Below are the defect formation energy and density of states near the Fermi level of 15 nitrogen interstitials, all computed with PBEsol using Quantum ESPRESSO.

```
crystal	crystal structure	defect	defect formation energy (eV)	DOS within 0.4 eV of the Fermi level (states/eV per atom)
ZrAlWC	P-6m2	N interstitial, cell of 33 atoms	-1.07	0.486
Ta4ZnSiC2	P-6m2	N interstitial, cell of 33 atoms	-1.00	0.382
TiTaAl6	P4/mmm	N interstitial, cell of 33 atoms	-0.60	0.291
La4B2N5	C2/m	N interstitial, cell of 34 atoms	0.09	0.138
Ni	fcc	N interstitial, cell of 28 atoms	0.68	1.462
Ti6SeS5	P-6m2	N interstitial, cell of 37 atoms	1.23	0.585
WSiGe	I4mm	N interstitial, cell of 28 atoms	1.88	0.204
Ga2PN	P3m1	N interstitial, cell of 37 atoms	1.92	0.153
HfTiN2	P4/mmm	N interstitial, cell of 33 atoms	2.29	0.353
Cu2As	P4/nmm	N interstitial, cell of 25 atoms	2.36	0.324
TiNbCN	R3m	N interstitial, cell of 29 atoms	3.15	0.323
TaNbCN	R3m	N interstitial, cell of 29 atoms	3.33	0.334
ZrTiN2	R-3m	N interstitial, cell of 29 atoms	3.64	0.347
MoN	WC type	N interstitial, cell of 37 atoms	3.95	0.504
HfTi3N4	R-3m	N interstitial, cell of 33 atoms	4.35	0.356
```

No clear trend connects defect formation energy with density of states near the Fermi level in this table. Of all entries, the N interstitial in Ni has the highest density of states near the Fermi level (1.462 states/eV per atom) and the N interstitial in La4B2N5 the lowest density of states near the Fermi level (0.138 states/eV per atom). Each defect is neutral, and its energy counts atoms as exchanged with the pure elements.